Calculations with PBE+U in VASP 6.6.1 gave the formation energy and volume per atom of 12 crystals of space group Pmn2_1, which are listed in the table. Unlike the other columns, the mean atomic mass came directly from the formula of each crystal.

```json
[
  {"crystal": "Li4NiF7", "formation energy (eV/atom)": -2.77, "volume per atom (Å³)": 11.98, "mean atomic mass (u)": 18.3},
  {"crystal": "CaScMn2O6", "formation energy (eV/atom)": -2.73, "volume per atom (Å³)": 10.75, "mean atomic mass (u)": 29.1},
  {"crystal": "Li3VO4", "formation energy (eV/atom)": -2.52, "volume per atom (Å³)": 10.96, "mean atomic mass (u)": 17.0},
  {"crystal": "BaMnCrO4", "formation energy (eV/atom)": -2.49, "volume per atom (Å³)": 14.33, "mean atomic mass (u)": 44.0},
  {"crystal": "NaLi2VO4", "formation energy (eV/atom)": -2.45, "volume per atom (Å³)": 12.19, "mean atomic mass (u)": 19.0},
  {"crystal": "CsV3SbO9", "formation energy (eV/atom)": -2.29, "volume per atom (Å³)": 13.55, "mean atomic mass (u)": 39.4},
  {"crystal": "Fe3SiO5", "formation energy (eV/atom)": -2.09, "volume per atom (Å³)": 11.46, "mean atomic mass (u)": 30.6},
  {"crystal": "Na2FeGeO4", "formation energy (eV/atom)": -1.97, "volume per atom (Å³)": 14.15, "mean atomic mass (u)": 29.8},
  {"crystal": "K5MnO4", "formation energy (eV/atom)": -1.57, "volume per atom (Å³)": 19.76, "mean atomic mass (u)": 31.4},
  {"crystal": "KNa4CoO4", "formation energy (eV/atom)": -1.52, "volume per atom (Å³)": 14.99, "mean atomic mass (u)": 25.4},
  {"crystal": "Na3CoAg2O4", "formation energy (eV/atom)": -1.10, "volume per atom (Å³)": 14.24, "mean atomic mass (u)": 40.8},
  {"crystal": "CoAg5O4", "formation energy (eV/atom)": -0.46, "volume per atom (Å³)": 15.61, "mean atomic mass (u)": 66.2}
]
```

The largest volume per atom in the table belonged to K5MnO4 (19.76 Å³), the smallest to CaScMn2O6 (10.75 Å³). Where the formation energy was higher, the volume per atom was mostly larger too. An example that did not follow was Fe3SiO5 against BaMnCrO4. The formation energy was −2.09 eV/atom for Fe3SiO5 and −2.49 eV/atom for BaMnCrO4, yet the volume per atom of Fe3SiO5 (11.46 Å³) was smaller than that of BaMnCrO4 (14.33 Å³). Another exception was found for Li3VO4, which had a higher formation energy than Li4NiF7 (−2.52 eV/atom and −2.77 eV/atom) but a volume per atom that was smaller (10.96 Å³ and 11.98 Å³). The 3 crystals that contain lithium had a mean volume per atom of 11.71 Å³, the others one of 14.32 Å³.